## Screening of crystals of space group P-43m: net spin moment per atom and formation energy

The table below lists the net spin moment per atom and formation energy of 9 crystals of space group P-43m, calculated with PBEsol in Quantum ESPRESSO 7.5. The mean atomic mass given in the table is not a calculated quantity. It follows directly from the chemical formula.

```
crystal,net moment per atom (μB),formation energy (eV/atom),mean atomic mass (u)
Cs4MoS4,0.22,-0.92,84
Rb4MoS4,0.22,-0.87,63
MnAgPtPb,1.09,0.12,141
Mg4ReN4,0.21,-0.06,38
V3Ge4Sn,0.36,0.79,70
Mg4VN4,0.11,-0.41,23
CrInF4,0.50,-1.94,40
MnInNiAu,1.00,-0.01,106
InCoF4,0.40,-1.67,42
```

For most pairs of crystals in the table, the one with the larger net spin moment per atom also has the higher mean atomic mass. One departure from the trend concerns CrInF4 and Cs4MoS4. With 0.50 μB against 0.22 μB, CrInF4 has the larger net spin moment per atom, but its mean atomic mass (40 u) is lower than that of Cs4MoS4 (84 u). The largest net spin moment per atom in the table belongs to MnAgPtPb, with 1.09 μB. At the other end of the range lies Mg4VN4, with 0.11 μB.